### Films that contain tantalum: work function, surface energy and density of states near the Fermi level

Below are the work function, surface energy and density of states near the Fermi level of 11 films that contain tantalum. All values were calculated with PBE, using GPAW.

<table>
<tr><th>crystal</th><th>crystal structure</th><th>film</th><th>work function (eV)</th><th>surface energy (J/m²)</th><th>DOS within 0.2 eV of the Fermi level (states/eV per atom)</th></tr>
<tr><td>TaMo(010)</td><td>Cmmm</td><td>11.7 Å</td><td>4.6</td><td>2.5</td><td>0.8</td></tr>
<tr><td>TaAlSiC(11-20)</td><td>R3m</td><td>9.2 Å</td><td>4.1</td><td>1.9</td><td>0.3</td></tr>
<tr><td>TiTaSiGe(100)</td><td>Pmmn</td><td>7.2 Å</td><td>4.0</td><td>1.7</td><td>0.6</td></tr>
<tr><td>Ta2NbC3(010)</td><td>Immm</td><td>9.0 Å</td><td>3.5</td><td>1.5</td><td>0.3</td></tr>
<tr><td>TaNbCN(100)</td><td>Imm2</td><td>6.0 Å</td><td>4.2</td><td>2.7</td><td>0.6</td></tr>
<tr><td>Ta2Co(101)</td><td>I4/mcm</td><td>7.7 Å</td><td>4.3</td><td>2.8</td><td>1.1</td></tr>
<tr><td>TaMoO4(001)</td><td>P2_1/c</td><td>7.4 Å</td><td>5.0</td><td>1.2</td><td>0.3</td></tr>
<tr><td>Ta2AsP(11-20)</td><td>P-6m2</td><td>10.1 Å</td><td>4.3</td><td>2.2</td><td>0.5</td></tr>
<tr><td>Ta3Co2Mo(110)</td><td>Fmm2</td><td>6.4 Å</td><td>4.4</td><td>2.8</td><td>1.2</td></tr>
<tr><td>TaNbWC3(010)</td><td>Imm2</td><td>6.7 Å</td><td>3.7</td><td>1.4</td><td>0.5</td></tr>
<tr><td>TaWSi2Ge2(100)</td><td>C2/m</td><td>8.2 Å</td><td>4.3</td><td>1.7</td><td>0.7</td></tr>
</table>

Crystals with a higher surface energy mostly have a higher density of states near the Fermi level as well. An exception: TaAlSiC(11-20), with a higher surface energy than TaNbWC3(010) (1.9 J/m² against 1.4 J/m²), has a density of states near the Fermi level of 0.3 states/eV per atom, which is lower than the 0.5 states/eV per atom of TaNbWC3(010). The same deviation also occurs for Ta2AsP(11-20) and TaWSi2Ge2(100). With 2.2 J/m², Ta2AsP(11-20) has the higher surface energy of the two (TaWSi2Ge2(100): 1.7 J/m²), yet its density of states near the Fermi level of 0.5 states/eV per atom is lower than the 0.7 states/eV per atom of TaWSi2Ge2(100).